Using VASP 6.6.1 with PBEsol, the effective electron mass and minimum direct gap were calculated for each of 7 crystals of three elements, and the table records the results.

```
crystal           electron mass (mₑ)  minimum direct gap (eV)
ScGaAs2 (P3m1)                  0.75                    0.874
Ti2Sb2O7 (Fd-3m)                0.68                    1.874
RbK5Cl6 (C2/m)                  0.43                    5.042
Ga2BP3 (Imm2)                   0.33                    1.035
Li4BrN (P-43m)                  0.28                    0.735
ZnHgS2 (P2)                     0.13                    0.546
ZnCdSe2 (P-4m2)                 0.07                    0.720
```

The minimum direct gap was largest for RbK5Cl6 and smallest for ZnHgS2, with values of 5.042 eV and 0.546 eV. When the crystals were compared by minimum direct gap and by effective electron mass, a larger minimum direct gap was mostly matched by a larger effective electron mass. This did not hold for RbK5Cl6 and ScGaAs2. Although the minimum direct gap was larger for RbK5Cl6 (5.042 eV) than for ScGaAs2 (0.874 eV), the effective electron mass of RbK5Cl6 (0.43 mₑ) was smaller than that of ScGaAs2 (0.75 mₑ).